# Crystals of space group I-42d: minimum direct gaps

For 7 crystals of space group I-42d, the table reports the minimum direct gaps, computed at the rSCAN level in VASP. Structural relaxation was carried out separately, with PBE, before the properties were computed. Unlike the other columns, the mean atomic mass is obtained from the formula alone.

| crystal | mean atomic mass (u) | minimum direct gap (eV) |
|---|---|---|
| AgGaS2 | 60.4 | 1.249 |
| CuBS2 | 34.6 | 2.002 |
| AlCuS2 | 38.7 | 2.111 |
| AgBS2 | 45.7 | 2.570 |
| LiBS2 | 20.5 | 2.849 |
| BeSiN2 | 16.3 | 4.182 |
| LiBO2 | 12.4 | 8.182 |

Crystals with a higher mean atomic mass tend to have a smaller minimum direct gap, although the relation is not strict. The tendency does not hold for AgBS2 and CuBS2. Although the mean atomic mass of AgBS2 is higher (45.7 u compared with 34.6 u), its minimum direct gap, 2.570 eV, is larger than that of CuBS2, 2.002 eV. Of the crystals listed, LiBO2 has the largest minimum direct gap (8.182 eV) and AgGaS2 the smallest (1.249 eV).